Calculations with WC in SIESTA 5.4.2 gave the band gaps of 13 crystals of space group P-4m2. The table shows the results. The geometries come from an earlier relaxation with PBE. The mean atomic mass is not a calculated result. It follows from the formula.

```
crystal,mean atomic mass (u),band gap (eV)
KNaPbN2,59.46,0.00
AlIn5P6,65.58,0.76
AlInP2,50.94,1.54
ZrTiO4,33.85,2.35
LuTaO4,69.99,2.00
ScZnAlC2,32.27,0.52
YTaO4,55.64,2.27
Na2CoNiAs2,52.24,0.00
TaAlO4,45.32,2.90
NbSiC2,36.25,0.00
AlInAsP,61.92,0.85
ScZnTlC2,67.75,0.00
ScZnAuC2,66.27,0.00
```

We can split the table in two. The 4 crystals that contain oxygen average 2.38 eV in band gap. The others average 0.41 eV. The mean atomic mass and the band gap appear unrelated in this table.

Band gaps from WC are typically below the measured values.